Results for crystals of space group I4/mmm: lattice parameter c and volume per atom

Below are the calculated lattice parameter c and volume per atom of 6 crystals of space group I4/mmm. The calculations used vdW-DF-cx as implemented in Quantum ESPRESSO.

```
crystal,c (Å),volume per atom (Å³)
YPd2Si2,9.93,16.75
YNi2Si2,9.45,14.62
CaNi2Si2,9.60,15.01
CaAu2Si2,9.99,18.68
Hf2Nb2PC2N,9.25,12.78
YFe2Si2,9.44,14.53
```

If the crystals are listed by volume per atom, their lattice parameters c come out in the same order as well. The largest volume per atom in the table belongs to CaAu2Si2 (18.68 Å³), the smallest to Hf2Nb2PC2N (12.78 Å³).